What follows are calculated maximum atomic spin moment and density of states near the Fermi level for 14 point defects in crystals that contain silver. I did the calculations in GPAW at the PBEsol level.

```
crystal     crystal structure                                                               defect  max. spin moment of an atom (μB)  DOS within 0.4 eV of the Fermi level (states/eV per atom)
FeAgO2                   R-3m                                                               25% Mn                              2.40                                                       0.54
Cr2AgTe4               spinel                                           Li-doped, cell of 28 atoms                              2.73                                                       0.34
Al3CoAg2                 P3m1    Co-on-Ag antisite (next to 6 Ag, 3 Al and 3 Co), cell of 24 atoms                              1.12                                                       0.64
MnAg2SiO4               P-3m1                       25% Pb, +3% biaxial strain in the (0001) plane                              2.60                                                       0.24
TiAlCoAg                 P4mm  Hf-doped, −3.6% biaxial strain in the (001) plane, cell of 32 atoms                              0.01                                                       0.74
Fe2Co3Ag3                P4mm                                                             12.5% Ni                              2.84                                                       0.84
Al4Co2NiAg               Pmmm                                                               25% Au                              0.67                                                       0.45
TiAl4Ag2Mo             P4/mmm                                           Ta-doped, cell of 32 atoms                              0.77                                                       0.67
Al4Co2AgRu               R-3m                                           Au-doped, cell of 32 atoms                              0.38                                                       0.50
Al2CoAg                P4/mmm                    6.25% Ge, −2.4% biaxial strain in the (001) plane                              0.49                                                       0.40
AlCoAg                   P3m1                                           Pb-doped, cell of 27 atoms                              1.16                                                       0.79
Cu2AgPt                  Pmm2                                                               25% Mn                              3.58                                                       0.40
CoCu2Ag                  Pmm2                                                             12.5% Li                              1.53                                                       0.82
CoCuAg2                    Cm    Co-on-Ag antisite (next to 7 Ag, 3 Co and 2 Cu), cell of 24 atoms                              1.75                                                       0.93
```

I get the largest maximum atomic spin moment for Cu2AgPt with 25% Mn (3.58 μB) and the smallest maximum atomic spin moment for Hf-doped TiAlCoAg (0.01 μB). There is no pattern I can make out linking density of states near the Fermi level to maximum atomic spin moment for these crystals. The 7 crystals that contain aluminium have a mean maximum atomic spin moment of 0.66 μB. For the others it is 2.49 μB.